### Volume per atom, maximum zone-centre phonon frequency without LO shift and formation energy for a set of crystals of two elements

Calculations with SevenNet 0.13.0 at the SevenNet-l3i5 level furnish the volume per atom, maximum zone-centre phonon frequency without LO shift and formation energy of the 13 crystals of two elements collected in the following table.

| crystal | structure | volume per atom (Å³) | max. phonon at Γ, no LO shift (cm⁻¹) | formation energy (eV/atom) |
|---|---|---|---|---|
| Si5C7 | Cm | 10.89 | 1333.96 | 0.396 |
| Mn2Pd | CdI2 type | 11.91 | 428.93 | 0.124 |
| NiPd | P-3m1 | 13.60 | 291.43 | 0.084 |
| NiRu5 | P-3m1 | 13.74 | 251.18 | 0.078 |
| NiCu | P4/mmm | 11.23 | 264.41 | 0.030 |
| Ta3Nb | Fm-3m | 18.33 | 155.06 | −0.004 |
| Pt2Sb | P4/nmm | 18.75 | 175.88 | −0.277 |
| LiGa | Fd-3m | 15.34 | 335.94 | −0.319 |
| Nb2Se5 | Cmmm | 30.35 | 230.53 | −0.422 |
| Th5Sn3 | P6_3/mcm | 31.09 | 131.81 | −0.487 |
| TaN | zinc blende | 13.50 | 217.21 | −0.717 |
| ZnS | P6_3mc | 20.25 | 311.32 | −0.814 |
| ZrN | rock salt | 12.28 | 452.28 | −1.718 |

On the whole, crystals with a higher maximum zone-centre phonon frequency without LO shift have a smaller volume per atom, though the tendency is not without exceptions. Compare ZnS with TaN: the maximum zone-centre phonon frequency without LO shift is higher for ZnS (311.32 cm⁻¹, against 217.21 cm⁻¹), whereas the volume per atom is larger (20.25 Å³, against 13.50 Å³). No crystal in the table exceeds Th5Sn3 in volume per atom (31.09 Å³), and none falls below Si5C7 (10.89 Å³).